For this exercise, the maximum zone-centre phonon frequency without LO shift, lattice parameter b and transverse speed of sound of 11 crystals of space group P2/m that contain tin were calculated with PET-OMAD-S, using UPET, and collected in the table below. Only the mean atomic mass was independent of the calculations, being fixed by the formula of each crystal.

| crystal | max. phonon at Γ, no LO shift (cm⁻¹) | b (Å) | mean atomic mass (u) | transverse speed of sound (km/s) |
|---|---|---|---|---|
| Sn6Te5Se | 132.9 | 4.4042 | 119.10 | 1.82 |
| Ag3AuSn4 | 190.0 | 4.3328 | 124.43 | 1.38 |
| Sn3TeSe2 | 147.1 | 4.2926 | 106.95 | 1.86 |
| Au3PtSn4 | 186.3 | 4.2705 | 157.60 | 1.54 |
| Ag3PtSn4 | 198.7 | 4.2628 | 124.19 | 1.49 |
| Ag3PdSn4 | 204.4 | 4.2343 | 113.11 | 1.36 |
| Ag3RhSn4 | 218.2 | 4.1631 | 112.67 | 1.52 |
| Cu3PtSn4 | 250.0 | 4.1415 | 107.57 | 1.94 |
| PtSnTe4 | 176.9 | 4.0534 | 137.36 | 1.50 |
| Si5Sn | 485.9 | 3.9577 | 43.19 | 3.56 |
| PtSnO4 | 740.2 | 3.2083 | 62.96 | 3.08 |

Of all entries, PtSnO4 had the highest maximum zone-centre phonon frequency without LO shift (740.2 cm⁻¹) and Sn6Te5Se the lowest maximum zone-centre phonon frequency without LO shift (132.9 cm⁻¹). On the whole, the maximum zone-centre phonon frequency without LO shift was lower where the lattice parameter b was larger. Comparing Ag3PtSn4 with PtSnTe4 gave a counterexample. The lattice parameter b of Ag3PtSn4, 4.2628 Å, was larger than that of PtSnTe4, 4.0534 Å, whereas its maximum zone-centre phonon frequency without LO shift, 198.7 cm⁻¹, was higher than the 176.9 cm⁻¹ found for PtSnTe4. With only one element exchanged for its heavier group partner at each step, the maximum zone-centre phonon frequency without LO shift went down every time: Cu3PtSn4 250.0 cm⁻¹, Ag3PtSn4 198.7 cm⁻¹, Au3PtSn4 186.3 cm⁻¹.